Table of volume per atom and formation energy for crystals of three elements

The following volume per atom and formation energy of 17 crystals of three elements come from calculations I ran in CP2K with PBE.

```
crystal   structure  volume per atom (Å³)  formation energy (eV/atom)
LuScO3          R3m                  13.4                     -3.4925
BaHf2O5        C2/m                  15.1                     -3.4369
YAlO3           R32                  11.7                     -3.0753
BaCa3O4        C2/m                  16.1                     -2.7467
CrAl3O6          R3                   9.1                     -2.7260
SrCaO2        P-6m2                  16.0                     -2.6951
Zn4CdSe5      I-4m2                  25.0                     -0.7058
Sr2BiH       P4/mmm                  32.6                     -0.7042
NiPtSi2      Pmn2_1                  13.9                     -0.5601
TaSiAs       P4/nmm                  16.3                     -0.5081
NbAl2Ir       I-4m2                  15.5                     -0.4656
ScAgSn        P-62m                  21.9                     -0.4377
TiWSi4         F222                  13.8                     -0.4196
Co3PdSi4         R3                  11.7                     -0.4030
HfGa2Co2     I4/mmm                  14.8                     -0.2611
Al3CoCu2       Fmm2                  13.9                     -0.0792
RuWMo2      Heusler                  15.5                      0.1953
```

Sorting by formation energy does not bring the volume per atom into any clear order. Sr2BiH has the largest volume per atom in the table, at 32.6 Å³, and CrAl3O6 the smallest, at 9.1 Å³.